Results for crystals that contain cobalt: density, mean nearest-neighbour distance, maximum atomic spin moment and degree of spin polarisation near the Fermi level

So far I have finished 10 crystals that contain cobalt. The table shows their density, mean nearest-neighbour distance, maximum atomic spin moment and degree of spin polarisation near the Fermi level, all calculated with PBE in VASP.

| crystal | structure | density (g/cm³) | mean nearest-neighbour distance (Å) | max. spin moment of an atom (μB) | degree of spin polarisation (%) |
|---|---|---|---|---|---|
| Cd3CoCu3Ag | P4mm | 9.050 | 2.68 | 1.42 | 40.2 |
| FeCo2Ni2 | I4/mmm | 8.737 | 2.47 | 2.58 | 70.6 |
| CdCoO2 | P4/mmm | 7.093 | 2.25 | 2.60 | 96.9 |
| Co3Ni3Sn2 | Pmm2 | 9.420 | 2.55 | 1.29 | 62.0 |
| FeCoPt | I4mm | 13.189 | 2.51 | 2.84 | 58.2 |
| ZnCoNiSn | P4mm | 9.018 | 2.60 | 0.73 | 6.4 |
| CoO | P4_2/mmc | 6.445 | 1.88 | 0.36 | 63.2 |
| FeCo2Ni2Ru | Pm | 9.372 | 2.51 | 2.38 | 27.4 |
| Al3CoN | R3m | 3.913 | 1.90 | 0.57 | 32.7 |
| Co2Ir | C2/m | 13.954 | 2.54 | 1.70 | 27.5 |

On the whole, a larger mean nearest-neighbour distance is mostly found in the crystals whose density is higher. The trend fails for FeCoPt and ZnCoNiSn. FeCoPt leads in density, 13.189 g/cm³ to 9.018 g/cm³, and yet its mean nearest-neighbour distance of 2.51 Å is smaller than the 2.60 Å of ZnCoNiSn. Another exception comes from Co2Ir and Cd3CoCu3Ag. Although Co2Ir has the higher density of the two (13.954 g/cm³ versus 9.050 g/cm³), its mean nearest-neighbour distance (2.54 Å) is smaller than that of Cd3CoCu3Ag (2.68 Å). Of the crystals in the table, Cd3CoCu3Ag has the largest mean nearest-neighbour distance (2.68 Å) and CoO the smallest mean nearest-neighbour distance (1.88 Å).